Calculated work function and density of states near the Fermi level of films that contain tantalum

Calculations with vdW-DF2, carried out in SIESTA, give the work function and density of states near the Fermi level of the 8 films that contain tantalum listed below. The crystal structures had been relaxed beforehand with PBEsol.

```
crystal         crystal structure                     film  work function (eV)  DOS within 0.2 eV of the Fermi level (states/eV per atom)
Zr2Hf4Ta9(001)                  –   9 Å, Zr at the surface                 3.1                                                      1.176
Hf2Ta3(001)                     –   9 Å, Hf at the surface                 3.2                                                      1.165
Hf4Ti2Ta9(001)                  –   9 Å, Ti at the surface                 3.3                                                      1.326
TaNb4O5(110)                    –  10 Å, Ta at the surface                 3.4                                                      0.615
TaMoC2(100)                  Imm2                    4.4 Å                 4.0                                                      0.726
TiTa2Si6(001)                C222                    6.6 Å                 4.1                                                      0.963
TaNbIr2(101)                    –   9 Å, Ta at the surface                 4.4                                                      0.840
TaTeS(001)                  I-4m2                   15.7 Å                 4.9                                                      0.516
```

In most cases, a crystal with a higher density of states near the Fermi level has a smaller work function. An exception to the tendency is found in TiTa2Si6(001) and TaNb4O5(110), where the density of states near the Fermi level is higher for TiTa2Si6(001) (0.963 states/eV per atom versus 0.615 states/eV per atom) while the work function of TiTa2Si6(001) is larger (4.1 eV versus 3.4 eV). Taken on their own, the 3 crystals that contain hafnium give a mean density of states near the Fermi level of 1.222 states/eV per atom, against 0.732 states/eV per atom for the rest. Of all the entries, Hf4Ti2Ta9(001) reaches the highest density of states near the Fermi level and TaTeS(001) the lowest density of states near the Fermi level, at 1.326 states/eV per atom and 0.516 states/eV per atom respectively.